The densities of states near the Fermi level of crystals that contain niobium

Calculated with PBEsol in GPAW, the densities of states near the Fermi level of 17 crystals that contain niobium are set out below. All crystal structures were relaxed beforehand with PBE. The column of mean atomic mass follows directly from each formula rather than from the calculations.

```
crystal              DOS within 0.2 eV of the Fermi level (states/eV per atom)  mean atomic mass (u)
TaNbCN (Cm)                                                               0.53                 74.97
Ta2Nb2WC5 (Imm2)                                                          0.39                 79.16
HfNbO4 (I-4m2)                                                            0.74                 55.90
NbWSiC (P4/mmm)                                                           0.60                 79.21
TaNbP2 (Imm2)                                                             0.19                 83.95
Cs3NbAl2Si3 (P-62m)                                                       0.92                 69.98
NbVSiC (P4/mmm)                                                           0.66                 45.99
TaNbC (P3m1)                                                              0.30                 95.29
NbMo (Imma)                                                               0.62                 94.43
Ca2TiNbO6 (P4/mmm)                                                        0.19                 31.69
NbWSb2 (P-6m2)                                                            0.72                130.07
Sr2NbSnO6 (P4/mmm)                                                        0.28                 48.29
Nb2Mo4N3 (C2/m)                                                           0.63                 67.96
TiNbSiC (P4/mmm)                                                          0.45                 45.22
TaNbSiC (R3m)                                                             0.67                 78.49
TiNbTe2Se2 (Pm)                                                           0.57                 92.32
NbNiSi4 (F222)                                                            0.71                 43.99
```

NbWSb2 and NbNiSi4 have nearly the same density of states near the Fermi level (0.72 states/eV per atom and 0.71 states/eV per atom) but clearly different mean atomic masses (130.07 u and 43.99 u). No clear pattern links the density of states near the Fermi level to the mean atomic mass in these data. Averaged over the 6 crystals that contain silicon, the density of states near the Fermi level is 0.67 states/eV per atom. For the others the mean is 0.47 states/eV per atom.